**Selected crystals that contain aluminium: calculated band gap and effective electron mass**

This table contains calculated band gap and effective electron mass for 13 crystals that contain aluminium. Method: LDA. Code: VASP. All calculations use structures previously relaxed with PBEsol. The column of mean atomic mass is obtained directly from the composition.

| crystal | structure | band gap (eV) | mean atomic mass (u) | electron mass (mₑ) |
|---|---|---|---|---|
| ScAlCu2O4 | C2/m | 2.074 | 33 | 0.68 |
| YAl2Cu3O6 | C2/m | 2.087 | 36 | 0.66 |
| Al3GaO6 | Cm | 3.851 | 25 | 0.36 |
| Sc2Al3InN6 | P31m | 2.668 | 31 | 0.35 |
| ScAlIn2O6 | R3 | 2.839 | 40 | 0.34 |
| Al5BP6 | Cm | 1.106 | 28 | 0.33 |
| AlIn2B3N6 | P31m | 2.021 | 31 | 0.33 |
| YAlAg2H8 | I-4 | 0.386 | 28 | 0.32 |
| LuAlIn2O6 | R3 | 2.532 | 53 | 0.29 |
| Zn6AlGa2BN8 | P1 | 0.884 | 38 | 0.26 |
| AlInCdTe4 | I-4 | 1.101 | 109 | 0.12 |
| AlGa2In2P5 | Imm2 | 1.136 | 55 | 0.12 |
| AlGa2InS6 | R3 | 0.943 | 47 | 0.10 |

The table shows a broad positive relation between effective electron mass and band gap: a larger effective electron mass usually accompanies a larger band gap. Counter to this, ScAlCu2O4 combines a larger effective electron mass than ScAlIn2O6 (0.68 mₑ against 0.34 mₑ) with a smaller band gap (2.074 eV against 2.839 eV). Such calculations leave open whether all of these crystals can be made. A part of them exists only on paper.